This table gathers calculated band gap, volume per atom and density for 12 crystals that contain iodine. The calculations were done in the unnamed plane-wave code with r2SCAN. Unlike the other columns, the mean atomic mass is not calculated here but taken from the formula.

| crystal | band gap (eV) | mean atomic mass (u) | volume per atom (Å³) | density (g/cm³) |
|---|---|---|---|---|
| KI (P6_3/mmc) | 4.3 | 83.00 | 55.6 | 2.5 |
| NaI (zinc blende) | 4.4 | 74.95 | 44.5 | 2.8 |
| NaSrI3 (cubic perovskite) | 3.1 | 98.26 | 52.4 | 3.1 |
| NaCaI3 (cubic perovskite) | 3.1 | 88.75 | 46.0 | 3.2 |
| CsI (NiAs type) | 4.4 | 129.91 | 58.9 | 3.7 |
| NaI (R-3m) | 2.4 | 74.95 | 33.9 | 3.7 |
| H2CI2 (Fmm2) | 3.2 | 53.57 | 23.8 | 3.7 |
| NaGeI3 (cubic perovskite) | 0.5 | 95.26 | 40.9 | 3.9 |
| SrTlI3 (cubic perovskite) | 2.9 | 134.54 | 51.5 | 4.3 |
| CuI (P6_3/mmc) | 1.7 | 95.22 | 30.1 | 5.3 |
| AgI (zinc blende) | 1.8 | 117.39 | 35.6 | 5.5 |
| CuI (NiAs type) | 0.8 | 95.22 | 23.6 | 6.7 |

On the whole, the band gap goes down as the density goes up: where the density is higher, the band gap tends to be smaller. CsI and NaSrI3 go against this. Although CsI has the higher density of the two, 3.7 g/cm³ against 3.1 g/cm³, its band gap is larger, 4.4 eV against 3.1 eV. The 5 crystals that contain sodium have a mean density of 3.3 g/cm³, the others one of 4.5 g/cm³.